### Single layers: band gap, ionisation energy and electron affinity

For this table I ran PySCF with LDA on 8 single layers and took their band gap, ionisation energy and electron affinity from the output. The crystal structures I started from were relaxed with r2SCAN+D3(BJ).

| crystal | band gap (eV) | ionisation energy (eV) | electron affinity (eV) |
|---|---|---|---|
| CaH2O2 | 4.5 | 5.002 | 0.551 |
| ZnI2 | 2.6 | 6.139 | 3.541 |
| As2S3 | 2.2 | 5.792 | 3.600 |
| BiI3 | 2.5 | 6.606 | 4.154 |
| PbI2 | 2.4 | 6.615 | 4.223 |
| Sb2S3 | 1.2 | 5.564 | 4.399 |
| SnS2 | 1.5 | 6.976 | 5.493 |
| ZrS2 | 1.1 | 6.698 | 5.590 |

CaH2O2 comes out on top in band gap at 4.5 eV, while ZrS2 sits at the bottom with 1.1 eV. I see a general trend: a larger band gap usually comes with a smaller electron affinity. Compare BiI3 with As2S3. The band gap of BiI3 is 2.5 eV, that of As2S3 2.2 eV, but the electron affinity of BiI3, 4.154 eV, is larger than that of As2S3, 3.600 eV.